For 14 point defects in crystals that contain silver, the distance to the site's neighbours and change in volume per atom were calculated with LDA using VASP 6.6.1. The results are given in the table below.

```
crystal	crystal structure	defect	mean distance to neighbours (Å)	change in volume (%)
Ti2Ag	I4/mmm	Au-doped, cell of 27 atoms	2.85	0.022
LiAg7	Fm-3m	Ni-doped, cell of 32 atoms	2.76	-1.426
SrAlAg2Sb	I4mm	Na-doped, cell of 25 atoms	3.50	-0.628
Ag2O	Pn-3m	F-doped, cell of 24 atoms	2.16	2.924
LiAgCl2	I4_1/amd	Hg-doped, cell of 32 atoms	2.83	2.536
Ag	P6_3/mmc	In-doped, cell of 36 atoms	2.86	0.661
Al6CuAg	P4/mmm	Fe-doped, cell of 32 atoms	2.69	-1.197
AgAuF4	I4/mcm	6.25% O	1.92	-1.629
Mg2Cu3Ag	R-3m	16.7% Au	2.58	4.176
Al6NiAg2Pt	Cm	5.56% Si	2.82	-0.218
AgAu2Sn	P-6m2	Bi-doped, cell of 32 atoms	2.87	0.640
Mn2AlAg	P4/mmm	25% Cu	2.66	0.243
AlAgS2	P3m1	25% Ge	2.49	1.764
YAg2	I4/mmm	Sc-doped, cell of 27 atoms	2.92	-1.292
```

In this set of crystals, the distance to the site's neighbours varied without any apparent dependence on the change in volume per atom.